The table lists the maximum shift of a host atom, density of states near the Fermi level and defect formation energy of 12 point defects in crystals that contain cadmium, calculated with r2SCAN in VASP.

```
crystal,crystal structure,defect,max. shift of a host atom (Å),DOS within 0.4 eV of the Fermi level (states/eV per atom),defect formation energy (eV)
ScCd3,P6_3/mmc,"Cd-on-Sc antisite, cell of 24 atoms",0.09,0.51,0.42
CdPt3,Cu3Au type,"Cd vacancy, cell of 31 atoms",0.07,0.80,0.99
Zn5Cd,P-6m2,"Cd vacancy, cell of 23 atoms",0.14,0.26,-0.22
CdSnB4,Pmmm,"N interstitial, cell of 25 atoms",0.27,0.20,5.59
CdO,rock salt,"Li interstitial, cell of 33 atoms",0.28,0.04,-0.13
CdSnTeSe,R3m,"Se vacancy, cell of 27 atoms",0.57,0.12,2.19
Cd,hcp,"H interstitial, cell of 37 atoms",0.24,0.25,1.02
Cd2SeS,R-3m,"Se vacancy, cell of 27 atoms",0.16,0.13,2.31
Mg3CdCu8,P-4m2,"Cu vacancy (site 1 of 2), cell of 23 atoms",0.05,0.35,1.07
CdPd5As,P4/mmm,"Pd-on-As antisite, cell of 28 atoms",0.09,0.57,3.46
CdSnAs2,R-3m,"Cd interstitial, cell of 29 atoms",0.45,0.40,0.78
Zr5CdPb3,P6_3/mcm,"Cd-on-Pb antisite, cell of 36 atoms",0.11,0.78,0.98
```

A larger maximum shift of a host atom is, as a rule, accompanied by a lower density of states near the Fermi level. Compare the Cd interstitial in CdSnAs2 and the Se vacancy in Cd2SeS: the maximum shift of a host atom is 0.45 Å for the Cd interstitial in CdSnAs2 and 0.16 Å for the Se vacancy in Cd2SeS, while the density of states near the Fermi level is 0.40 states/eV per atom and 0.13 states/eV per atom. So the crystal with the larger maximum shift of a host atom here has the higher density of states near the Fermi level. The Cd-on-Pb antisite in Zr5CdPb3 and the Cu vacancy in Mg3CdCu8 also break the tendency: the Cd-on-Pb antisite in Zr5CdPb3 has the larger maximum shift of a host atom (0.11 Å against 0.05 Å), yet its density of states near the Fermi level is higher (0.78 states/eV per atom against 0.35 states/eV per atom). The mean maximum shift of a host atom is 0.43 Å for the 3 crystals that contain tin and 0.14 Å for the others. Of all entries, the Se vacancy in CdSnTeSe has the largest maximum shift of a host atom (0.57 Å) and the Cu vacancy in Mg3CdCu8 the smallest (0.05 Å). Only neutral defects are considered. Atoms removed or added are exchanged with the pure elements.